The following table collects change in volume per atom and distance to the site's neighbours for 10 bismuth-doped crystals. These are calculated values, obtained with MACE-MPA-0 using MACE.

<table>
<tr><th>crystal</th><th>crystal structure</th><th>defect</th><th>change in volume (%)</th><th>mean distance to neighbours (Å)</th></tr>
<tr><td>Th2SbN2</td><td>I4/mmm</td><td>Bi-doped, −2% biaxial strain in the (001) plane, cell of 25 atoms</td><td>0.732</td><td>3.88</td></tr>
<tr><td>Cd5Te3Se2</td><td>R3m</td><td>Bi-doped, cell of 30 atoms</td><td>0.510</td><td>2.86</td></tr>
<tr><td>SiGe2Pb</td><td>P-4m2</td><td>Bi-doped, cell of 32 atoms</td><td>3.152</td><td>2.77</td></tr>
<tr><td>ZnCdSeS</td><td>P3m1</td><td>Bi-doped, cell of 32 atoms</td><td>1.291</td><td>2.75</td></tr>
<tr><td>ZnS</td><td>P3m1</td><td>Bi-doped, cell of 48 atoms</td><td>1.720</td><td>2.61</td></tr>
<tr><td>FeS2</td><td>Pnnm</td><td>Bi-doped, +2% biaxial strain in the (001) plane, cell of 24 atoms</td><td>1.683</td><td>2.45</td></tr>
<tr><td>HfTi2VO8</td><td>Cmm2</td><td>Bi-doped, cell of 24 atoms</td><td>11.878</td><td>2.32</td></tr>
<tr><td>Si3N4</td><td>I-43d</td><td>Bi-doped, cell of 28 atoms</td><td>6.588</td><td>2.20</td></tr>
<tr><td>GeSnO4</td><td>Cmmm</td><td>Bi-doped, cell of 24 atoms</td><td>6.586</td><td>2.19</td></tr>
<tr><td>SiO2</td><td>C2/c</td><td>Bi-doped, cell of 36 atoms</td><td>8.217</td><td>2.16</td></tr>
</table>

If we compare the change in volume per atom with the distance to the site's neighbours, we see a general tendency for a larger change in volume per atom to come with a smaller distance to the site's neighbours. The tendency is not without exceptions. Compare Bi-doped SiGe2Pb with Bi-doped FeS2: the change in volume per atom of Bi-doped SiGe2Pb, 3.152 %, is larger than the 1.683 % of Bi-doped FeS2, and yet the distance to the site's neighbours of Bi-doped SiGe2Pb, 2.77 Å, is larger than that of Bi-doped FeS2, 2.45 Å. Bi-doped HfTi2VO8 and Bi-doped GeSnO4 also go against the tendency. Bi-doped HfTi2VO8 has the larger change in volume per atom of the two, 11.878 % compared with 6.586 %, but its distance to the site's neighbours of 2.32 Å is larger than the 2.19 Å of Bi-doped GeSnO4.